# Electron affinity, minimum direct gap and ionisation energy for films that contain oxygen

I calculated the electron affinity, minimum direct gap and ionisation energy for 11 films that contain oxygen with PBE0@PBE, using GPAW 26.7.0, and list the results below. The geometries come from a prior relaxation with PBEsol.

```
crystal           crystal structure                     film  electron affinity (eV)  minimum direct gap (eV)  ionisation energy (eV)
Li3Al2GaO6(100)                C2/m                    4.3 Å                     1.6                     4.66                    6.24
MgO(110)                  rock salt                    8.9 Å                     2.0                     4.39                    6.38
ZrO2(001)                         –    8 Å, O at the surface                     2.2                     6.55                    8.75
K2SeBr2O5(11-20)                  –  12 Å, Se at the surface                     2.8                     4.19                    6.95
MgGeO3(10-11)                   R-3                    8.2 Å                     2.8                     4.79                    7.63
Al2O3(001)                     C2/m                   21.9 Å                     3.0                     5.37                    8.34
SiGeN2O(100)                   P2_1                   14.4 Å                     3.0                     5.30                    8.17
HfSiO4(110)                   F-43m                    5.8 Å                     3.6                     3.48                    7.06
GaInO3(0001)                    R-3                   14.1 Å                     3.8                     4.06                    7.85
GaPO4(100)                      I-4                    9.9 Å                     4.3                     5.95                   10.27
GeO2(001)                  P4_12_12                    5.4 Å                     5.1                     4.82                    9.90
```

At the top end of ionisation energy is GaPO4(100) with 10.27 eV. At the bottom end is Li3Al2GaO6(100) with 6.24 eV. Where the ionisation energy is higher, the minimum direct gap tends to be larger too. The tendency does not hold for HfSiO4(110) and Li3Al2GaO6(100). Although HfSiO4(110) has the higher ionisation energy, 7.06 eV compared with 6.24 eV, its minimum direct gap of 3.48 eV is smaller than the 4.66 eV of Li3Al2GaO6(100). There is a further exception in my results. For GaInO3(0001) I obtain an ionisation energy of 7.85 eV and a minimum direct gap of 4.06 eV, whereas for MgO(110) the values are 6.38 eV and 4.39 eV. So GaInO3(0001) has the higher ionisation energy, yet its minimum direct gap is smaller than that of MgO(110).